Crystals that contain vanadium: calculated net spin moment per atom and density of states near the Fermi level

Below we give the net spin moment per atom and density of states near the Fermi level for 12 crystals that contain vanadium, as calculated with PBE in CP2K 2026.2.

```
crystal,structure,net moment per atom (μB),DOS within 0.2 eV of the Fermi level (states/eV per atom)
VCuS2,P-3m1,0.498,0.930
VMoN2,P4/mmm,0.000,0.870
NbVMn,Imma,0.235,0.861
Zr2V3N5,R-3m,0.000,0.712
VMnAs2,P-3m1,0.933,0.680
Sc3V3Tl2C2,P-4m2,0.328,0.538
Zr2VIr3Si3,Amm2,0.172,0.514
HfVO4,R-3m,0.167,0.495
VSe2,Pnnm,0.364,0.393
BaVO3,cubic perovskite,0.173,0.382
HfV2O6,C2,0.222,0.217
Sr2TaVO6,P4/mmm,0.199,0.185
```

In this set, the density of states near the Fermi level does not follow the net spin moment per atom in any evident way.

Calculations of this kind leave open whether each of these crystals can be synthesised. Some of them exist only as computed structures.